Table of maximum zone-centre phonon frequency without LO shift, Young's modulus and minimum optical phonon frequency for crystals that contain silicon

Here I have collected maximum zone-centre phonon frequency without LO shift, Young's modulus and minimum optical phonon frequency for 6 crystals that contain silicon. All values were calculated with r2SCAN+D3(BJ), using VASP.

```
crystal     structure  max. phonon at Γ, no LO shift (cm⁻¹)  Young's modulus (GPa)  min. optical phonon at Γ (cm⁻¹)
SiS2             Ibam                                 625.8                   21.4                            81.95
Ba2Si    antifluorite                                 171.1                   30.9                            79.22
SiGeS4         I4_1/a                                 596.0                   53.2                            45.05
SiSe2       CdI2 type                                 473.6                   68.7                           134.24
SiS2        CdI2 type                                 578.6                   83.1                           241.29
SiO2        CdI2 type                                 855.0                  166.3                           570.38
```

The highest Young's modulus in the table belongs to SiO2 (166.3 GPa), the lowest to SiS2 (Ibam) (21.4 GPa). Crystals with a higher minimum optical phonon frequency tend to have a higher Young's modulus as well, though not in every case. For SiS2 (Ibam) and SiGeS4 the order is different: SiS2 (Ibam) has the higher minimum optical phonon frequency (81.95 cm⁻¹ versus 45.05 cm⁻¹), while its Young's modulus (21.4 GPa) is lower than that of SiGeS4 (53.2 GPa). When one element is replaced by the next one down its group, the Young's modulus goes down every time: SiO2 166.3 GPa, SiS2 (CdI2 type) 83.1 GPa, SiSe2 68.7 GPa.